## Crystals that contain tellurium, calculated longitudinal speed of sound, Young's modulus and density

We ran r2SCAN+D3(BJ) calculations in VASP 6.6.1 for 14 crystals that contain tellurium and report their longitudinal speed of sound, Young's modulus and density in the following table. The mean atomic mass is not a result of the calculations. It follows directly from the formula.

```json
[
  {"crystal": "TeSe (C2)", "longitudinal speed of sound (km/s)": 2.652, "Young's modulus (GPa)": 33.06, "mean atomic mass (u)": 103.3, "density (g/cm³)": 5.659},
  {"crystal": "HgCdTe2 (P-4m2)", "longitudinal speed of sound (km/s)": 3.008, "Young's modulus (GPa)": 37.38, "mean atomic mass (u)": 142.1, "density (g/cm³)": 6.779},
  {"crystal": "Sb2TeSe2 (C2/m)", "longitudinal speed of sound (km/s)": 3.100, "Young's modulus (GPa)": 49.63, "mean atomic mass (u)": 105.8, "density (g/cm³)": 6.045},
  {"crystal": "CdTe (wurtzite)", "longitudinal speed of sound (km/s)": 3.234, "Young's modulus (GPa)": 36.47, "mean atomic mass (u)": 120.0, "density (g/cm³)": 5.739},
  {"crystal": "CdTe (zinc blende)", "longitudinal speed of sound (km/s)": 3.255, "Young's modulus (GPa)": 37.66, "mean atomic mass (u)": 120.0, "density (g/cm³)": 5.744},
  {"crystal": "Cd4Te3Se (Pmm2)", "longitudinal speed of sound (km/s)": 3.344, "Young's modulus (GPa)": 38.18, "mean atomic mass (u)": 113.9, "density (g/cm³)": 5.736},
  {"crystal": "PdTeSe (P3m1)", "longitudinal speed of sound (km/s)": 3.454, "Young's modulus (GPa)": 55.05, "mean atomic mass (u)": 104.3, "density (g/cm³)": 7.930},
  {"crystal": "PdTe2 (CdI2 type)", "longitudinal speed of sound (km/s)": 3.522, "Young's modulus (GPa)": 75.10, "mean atomic mass (u)": 120.5, "density (g/cm³)": 8.227},
  {"crystal": "Cd2TeS (P-4m2)", "longitudinal speed of sound (km/s)": 3.615, "Young's modulus (GPa)": 39.84, "mean atomic mass (u)": 96.1, "density (g/cm³)": 5.387},
  {"crystal": "SrTe (rock salt)", "longitudinal speed of sound (km/s)": 3.742, "Young's modulus (GPa)": 57.61, "mean atomic mass (u)": 107.6, "density (g/cm³)": 4.821},
  {"crystal": "HfTe2 (Pa-3)", "longitudinal speed of sound (km/s)": 3.756, "Young's modulus (GPa)": 83.48, "mean atomic mass (u)": 144.6, "density (g/cm³)": 8.194},
  {"crystal": "CuTe (rock salt)", "longitudinal speed of sound (km/s)": 3.909, "Young's modulus (GPa)": 75.05, "mean atomic mass (u)": 95.6, "density (g/cm³)": 7.982},
  {"crystal": "Mg4Te3Se (Pmm2)", "longitudinal speed of sound (km/s)": 4.053, "Young's modulus (GPa)": 39.06, "mean atomic mass (u)": 69.9, "density (g/cm³)": 3.730},
  {"crystal": "TiTe2 (Pa-3)", "longitudinal speed of sound (km/s)": 4.124, "Young's modulus (GPa)": 87.89, "mean atomic mass (u)": 101.0, "density (g/cm³)": 6.201}
]
```

The longitudinal speed of sound and the Young's modulus broadly follow each other in this table: where one is higher, the other is mostly higher. Compare Mg4Te3Se and PdTe2: Mg4Te3Se has a higher longitudinal speed of sound, 4.053 km/s against 3.522 km/s, and still its Young's modulus of 39.06 GPa is lower than the 75.10 GPa of PdTe2. Of all entries, TiTe2 has the highest longitudinal speed of sound (4.124 km/s), while TeSe has the lowest (2.652 km/s). Compare SrTe (longitudinal speed of sound 3.742 km/s, Young's modulus 57.61 GPa) with HfTe2 (longitudinal speed of sound 3.756 km/s, Young's modulus 83.48 GPa): close in the first, clearly apart in the second.